For 14 point defects in crystals that contain carbon I computed the change in volume per atom, substitution energy and distance to the site's neighbours with MACE-MPA-0 in MACE, and the results are collected in the table below.

```
crystal   crystal structure                                                                 defect  change in volume (%)  substitution energy (eV)  mean distance to neighbours (Å)
TiSi4C5                  Cm                                              B-doped, cell of 30 atoms                −2.288                       1.9                             1.76
HfSiC2                   Cm  Nb-doped, −1.5% biaxial strain in the (11-20) plane, cell of 32 atoms                −0.328                       0.2                             2.05
Zn2C                 rutile                                             Pt-doped, cell of 24 atoms                −0.294                      −0.4                             2.13
Ta3AlC2            P6_3/mmc                                             Ga-doped, cell of 48 atoms                −0.036                       0.2                             2.96
SnC                    P3m1                                              N-doped, cell of 24 atoms                 0.396                      −0.9                             1.46
GaMo2C             P6_3/mmc                                             Nb-doped, cell of 32 atoms                 0.477                      −0.8                             2.14
Hf4C3N                Pm-3m                                              B-doped, cell of 32 atoms                 0.877                       1.5                             2.34
TaC               rock salt                                             Sn-doped, cell of 32 atoms                 1.398                       5.6                             2.27
La2C3                 I-43d                                              P-doped, cell of 40 atoms                 1.848                      −1.0                             1.77
Zr3VC4                Pm-3m                                             Sc-doped, cell of 32 atoms                 1.986                      −1.5                             2.43
Si5Ge3C2                R3m                                             In-doped, cell of 30 atoms                 2.238                      −0.4                             2.45
CN                     Pnnm                                             Ga-doped, cell of 64 atoms                 2.399                       1.4                             1.77
Si3C                     Pm                                             In-doped, cell of 24 atoms                 4.223                       0.7                             2.29
C                   diamond                                             Se-doped, cell of 54 atoms                 4.224                       9.5                             1.79
```

The change in volume per atom spans from −2.288 % for B-doped TiSi4C5 up to 4.224 % for Se-doped C. Comparing the change in volume per atom with the distance to the site's neighbours row by row, no consistent pattern shows up.

Each defect is neutral, and its energy is computed for atoms exchanged with the pure elements.